The table below lists the volume per atom and density of 18 crystals of space group P3m1, as calculated with PET-OMAD-S in UPET. The values of mean atomic mass were taken from the formulas and are not outputs of the calculations.

```
crystal      volume per atom (Å³)  density (g/cm³)  mean atomic mass (u)
KAgB2H8                     12.78             1.91                    15
Al5BN6                       9.75             3.26                    19
MgZn3Se4                    23.27             4.78                    67
In3AsP2                     26.33             5.06                    80
Zn3CdSe4                    23.76             5.46                    78
In8Sb3As4N                  28.80             5.76                   100
Hf2Si4Ge3C3                 17.21             5.82                    60
GaInAs2N4                   13.66             5.93                    49
MgZn2HgO4                   13.00             6.70                    52
AlGaBi2                     31.84             6.71                   129
Zn3Hg3Se5S                  24.90             6.81                   102
ZnHgTeSe                    28.29             6.93                   118
KAu3IN                      27.44             7.78                   128
Zn3CuAg                     15.32             7.97                    74
GePbC                       19.19             8.42                    97
HfTi2TaN4                   10.10            10.51                    64
ZrTaCN                      11.34            10.92                    75
TiTa4WC6                    10.66            13.34                    86
```

The largest volume per atom in the table belongs to AlGaBi2 (31.84 Å³). The smallest belongs to Al5BN6 (9.75 Å³). A tendency is apparent: where the mean atomic mass is higher, the volume per atom is usually larger as well. This does not hold for TiTa4WC6 and Hf2Si4Ge3C3. The mean atomic mass is 86 u for TiTa4WC6 and 60 u for Hf2Si4Ge3C3, whereas the volume per atom is 10.66 Å³ for TiTa4WC6 and 17.21 Å³ for Hf2Si4Ge3C3, so that the volume per atom of TiTa4WC6 is smaller. The results for HfTi2TaN4 and KAgB2H8 do not follow the tendency either. HfTi2TaN4 shows the higher mean atomic mass of the two (64 u compared with 15 u), whereas its volume per atom, at 10.10 Å³, is smaller than the value of 12.78 Å³ obtained for KAgB2H8. A mean volume per atom of 10.70 Å³ is obtained for the 3 crystals that contain tantalum, against 21.04 Å³ for all others.